The table lists the surface energy, work function and density of states near the Fermi level of 16 films that contain palladium, calculated with PBEsol in GPAW.

```
crystal          crystal structure    film  surface energy (J/m²)  work function (eV)  DOS within 0.2 eV of the Fermi level (states/eV per atom)
Pd2Ge(10-10)                 P-62m  11.6 Å                  1.549                 4.8                                                        0.3
PdSi(001)                    P2_13   7.2 Å                  0.758                 4.7                                                        0.3
NiPdSi2(010)                P2_1/m   5.1 Å                  1.744                 4.6                                                        0.4
PdIrSi2(100)                Pmn2_1   8.7 Å                  2.118                 4.9                                                        0.4
NiPdSi(10-10)                P-62m   5.3 Å                  2.055                 4.8                                                        0.4
Pd2SiGe(010)                P2_1/m   5.2 Å                  1.400                 4.6                                                        0.4
AuPd2Sn2(11-20)               P3m1   8.9 Å                  0.958                 4.6                                                        0.5
PdSe2(100)                    Pa-3  12.4 Å                  0.355                 4.9                                                        0.5
In3NiPd(11-20)                P3m1   6.7 Å                  1.066                 4.4                                                        0.5
MnPdTe2(11-20)               P-3m1   6.2 Å                  0.617                 4.7                                                        0.5
InAuPdSn(11-20)               P3m1   8.4 Å                  0.986                 4.4                                                        0.5
AlGaNiPd(110)                 P4mm   4.2 Å                  1.436                 4.8                                                        0.6
CoPdGe2(100)                Pmn2_1   5.1 Å                  1.578                 4.6                                                        0.7
SrPd2As2(100)               P4/nmm   4.4 Å                  0.838                 4.0                                                        0.7
PdF2(100)                 P4_2/mnm   9.6 Å                  0.454                 6.7                                                        0.8
Pd2Pt3(100)                   C2/m   8.0 Å                  1.892                 5.3                                                        1.7
```

Knowing the surface energy of a crystal here says little about its density of states near the Fermi level. The mean surface energy is 1.615 J/m² for the 5 crystals that contain silicon and 1.066 J/m² for the others. The highest surface energy in the table belongs to PdIrSi2(100), the lowest surface energy to PdSe2(100).